Table of maximum atomic spin moments, calculated with HSEsol in the unnamed plane-wave code, covering 9 crystals that contain selenium. All crystal structures had first been relaxed with rVV10. The mean atomic mass is not a calculated result but follows from the formula.

| crystal | structure | max. spin moment of an atom (μB) | mean atomic mass (u) |
|---|---|---|---|
| VGe2SbSe5 | P3m1 | 1.95 | 79 |
| TaVSn2TeSeS6 | P3m1 | 1.63 | 72 |
| ReSnSeS3 | P3m1 | 2.02 | 80 |
| VPtSe2S2 | C2/m | 1.61 | 78 |
| ZrVMo2Se8 | P-3m1 | 1.37 | 80 |
| ReSnSe2S2 | Cm | 1.05 | 88 |
| Ti3VSe2S6 | P3m1 | 1.19 | 45 |
| ZrHf2VSe8 | P-3m1 | 1.38 | 94 |
| VW3Se2S6 | P3m1 | 1.10 | 79 |

Plotted against the maximum atomic spin moment, the mean atomic mass would show no clear pattern for these entries. ReSnSeS3 has the largest maximum atomic spin moment, at 2.02 μB. ReSnSe2S2 has the smallest, at 1.05 μB.